PET-OMat-S calculations in UPET gave the surface energy and mean nearest-neighbour distance listed here for 17 films with (110) faces.

```
crystal         crystal structure    film  surface energy (J/m²)  mean nearest-neighbour distance (Å)
TiVN2(110)                 P4/mmm   8.3 Å                  0.873                                2.027
MnO(110)                rock salt   6.3 Å                  1.315                                2.114
ZnAlIr4B4(110)               C2/m   8.5 Å                  1.808                                2.176
ScInN2(110)                P4/mmm   4.6 Å                  0.841                                2.203
Fe2Ni(110)                 I4/mmm   7.0 Å                  2.483                                2.460
Fe5Ni4Pt(110)              P4/mmm   3.6 Å                  2.309                                2.461
AlFe(110)               CsCl type  10.1 Å                  1.861                                2.471
CrMo2(110)                 I4/mmm   6.5 Å                  2.808                                2.545
Al2RhRu(110)               P4/mmm   6.3 Å                  2.048                                2.570
In2AsP(110)                 I-42d   6.4 Å                  0.538                                2.590
Li2GaAu(110)                F-43m   6.5 Å                  0.769                                2.614
IrSn4(110)                   Ccce   8.4 Å                  0.667                                2.685
HgCdTe2(110)               Pmc2_1   4.0 Å                  0.119                                2.801
Al3In(110)                   Pmmm   4.8 Å                  0.579                                2.945
La2ZnAu(110)               P4/mmm   5.4 Å                  0.674                                3.029
SrSe(110)               rock salt  15.4 Å                  0.705                                3.086
SrTe(110)               rock salt   9.4 Å                  0.537                                3.244
```

In most cases, a crystal with a larger mean nearest-neighbour distance has a lower surface energy. Not all crystals follow this. CrMo2(110) has a larger mean nearest-neighbour distance than TiVN2(110) (2.545 Å against 2.027 Å) but a higher surface energy (2.808 J/m² against 0.873 J/m²). Al2RhRu(110) (2.570 Å) and In2AsP(110) (2.590 Å) hardly differ in mean nearest-neighbour distance, but their surface energy is 2.048 J/m² and 0.538 J/m².